### Crystals that contain oxygen: volume per atom and band gap from calculation

Using Quantum ESPRESSO at the rVV10 level, the volume per atom and band gap were worked out for 8 crystals that contain oxygen, as the table shows.

```
crystal          volume per atom (Å³)  band gap (eV)
PbO (Pbcm)                      19.85            1.8
TiWO5 (I4mm)                    17.87            0.8
AlAsO4 (I-4)                    16.18            3.9
ZnO (P4/nmm)                    13.79            0.0
AuO2 (Cmcm)                     13.51            0.0
ZrO2 (fluorite)                 11.37            3.3
Ti2O3 (R-3c)                    10.66            0.0
SiO2 (rutile)                    8.15            4.9
```

The volume per atom ranged from 8.15 Å³ for SiO2 to 19.85 Å³ for PbO. No clear link between the band gap and the volume per atom emerged from these values.